The table lists 8 sheets that contain silicon with their electron affinity, ionisation energy and band gap. All values were calculated with r2SCAN+D3(BJ) in the unnamed code.

\begin{tabular}{lrrrr}
\hline
crystal & form & electron affinity (eV) & ionisation energy (eV) & band gap (eV) \\
\hline
SiS & single layer & 4.663 & 5.2 & 0.50 \\
SiSbTe3 & 2 layers & 3.858 & 4.9 & 1.06 \\
YSiTe3 & single layer & 4.642 & 5.9 & 1.30 \\
SiTe2 & 2 layers & 3.896 & 5.3 & 1.41 \\
ScSiSe3 & 4 layers & 4.884 & 6.4 & 1.50 \\
SiS2 & turned 180°, S over a deeper S & 5.018 & 6.7 & 1.71 \\
SiBiTe3 & single layer & 3.764 & 5.5 & 1.74 \\
Al2Si4O11 & 2 layers & 2.219 & 7.3 & 5.05 \\
\hline
\end{tabular}

On the whole, a crystal with a larger band gap also has a higher ionisation energy. This is a tendency, not a law. SiBiTe3 is an exception. Its band gap is larger than that of ScSiSe3 (1.74 eV against 1.50 eV). Yet its ionisation energy is lower: 5.5 eV against 6.4 eV. Take the averages. The 4 crystals that contain tellurium come to 5.4 eV in ionisation energy, and the rest to 6.4 eV. Al2Si4O11 has the highest ionisation energy in the table, at 7.3 eV. SiSbTe3 has the lowest ionisation energy, at 4.9 eV.